The table lists 10 crystals that contain sulfur with their elastic constant C13 and Young's modulus. All values were calculated with SevenNet-l3i5 in SevenNet 0.13.0.

```
crystal             C13 (GPa)  Young's modulus (GPa)
Mg6TeSO12 (R-3)         84.80                    168
ScGa2InS6 (P-3m1)       63.47                     59
Mg3SO2 (P-3m1)          61.28                    145
Li2NbVS6 (R-3)          48.64                     78
Ge2SeS (R-3m)           40.21                     80
Re3MoTe4S4 (R3m)        36.83                     41
CdCS3 (R-3c)            36.76                     23
Mg3Al2S6 (R3)           24.54                     48
Zr4SeS7 (R3m)           21.96                     55
SnPb3Te3S (P4/mmm)       9.50                     52
```

Crystals with a higher elastic constant C13 mostly have a higher Young's modulus as well. There are exceptions. Compare Re3MoTe4S4 and Zr4SeS7: elastic constant C13 36.83 GPa and 21.96 GPa, Young's modulus 41 GPa and 55 GPa. Here the crystal with the higher elastic constant C13 has the lower Young's modulus, against the trend. Split the table in two. The 3 crystals that contain magnesium have a mean elastic constant C13 of 56.87 GPa. The remaining ones average 36.77 GPa. The elastic constant C13 ranges from 9.50 GPa for SnPb3Te3S to 84.80 GPa for Mg6TeSO12.